Here are 8 crystals that contain copper with their electron mean free path at 300 K, density of states near the Fermi level and transverse speed of sound. These values come from PBEsol calculations run in the unnamed code.

| crystal | structure | electron mean free path at 300 K (nm) | DOS within 0.2 eV of the Fermi level (states/eV per atom) | transverse speed of sound (km/s) |
|---|---|---|---|---|
| Ti3AlCu2 | P4/mmm | 4.2 | 1.01 | 3.1 |
| TiTaCu | P4/nmm | 3.6 | 0.92 | 2.5 |
| Ti5Al4Cu | P4/mmm | 5.4 | 0.85 | 3.9 |
| AlCu2Mo3 | P4/mmm | 6.4 | 0.58 | 2.6 |
| TaAlCu | Imma | 6.8 | 0.52 | 3.3 |
| Li3Cu | Cu3Au type | 8.3 | 0.37 | 2.3 |
| CuAgSn2 | P-3m1 | 13.2 | 0.34 | 1.9 |
| In2Cu2Au | P3m1 | 15.5 | 0.26 | 1.9 |

On the whole, transverse speed of sound and density of states near the Fermi level rise together here. Where the transverse speed of sound is higher, the density of states near the Fermi level is usually higher as well. Compare TaAlCu with TiTaCu. Although TaAlCu has the higher transverse speed of sound, 3.3 km/s against 2.5 km/s, its density of states near the Fermi level of 0.52 states/eV per atom is lower than that of TiTaCu, 0.92 states/eV per atom.

Likewise, Ti5Al4Cu does not follow the pattern when compared with Ti3AlCu2. Its transverse speed of sound is higher, at 3.9 km/s against 3.1 km/s, while its density of states near the Fermi level, at 0.85 states/eV per atom, is lower than that of Ti3AlCu2, which is 1.01 states/eV per atom. Averaged over the 4 crystals that contain aluminium, the transverse speed of sound comes to 3.2 km/s, compared with 2.1 km/s for the remaining ones.